This table holds calculated maximum atomic spin moment and gap between filled and empty levels for 12 point defects in crystals that contain nitrogen. The method is LAK, the program VASP. Before these calculations, all structures had been relaxed with PBE.

```
crystal    crystal structure                                      defect  max. spin moment of an atom (μB)  gap between filled and empty levels (eV)
NiN2O6                  Pa-3                Ni vacancy, cell of 35 atoms                              1.47                                      0.00
AlN              zinc blende                Al vacancy, cell of 31 atoms                              0.48                                      0.96
Al5InN6                   Cm  Al vacancy (site 5 of 5), cell of 35 atoms                              0.51                                      0.21
Al2GaN3               Cmc2_1                  Hg-doped, cell of 24 atoms                              0.25                                      0.00
SiGeSnN4                  Pm  Sn vacancy (site 1 of 2), cell of 27 atoms                              0.62                                      0.70
ZnAl6SnN8                 Pm                   C-doped, cell of 32 atoms                              0.17                                      0.00
Si2GeN4               P2_1/m            H interstitial, cell of 29 atoms                              0.18                                      0.58
Ge3N4                  I-43d                Ge vacancy, cell of 27 atoms                              0.59                                      0.95
Si3N4                 P6_3/m                   C-doped, cell of 42 atoms                              0.40                                      2.00
LiH2N                   Fddd                                      25% Si                              0.26                                      1.21
Al4GaInN6               P3m1  Al vacancy (site 3 of 4), cell of 35 atoms                              0.49                                      0.00
Sn3N4                 P6_3/m                Sn vacancy, cell of 27 atoms                              0.76                                      0.03
```

The Ni vacancy in NiN2O6 has the largest maximum atomic spin moment, 1.47 μB, and C-doped ZnAl6SnN8 the smallest, 0.17 μB. Across this table, maximum atomic spin moment and gap between filled and empty levels are not clearly related.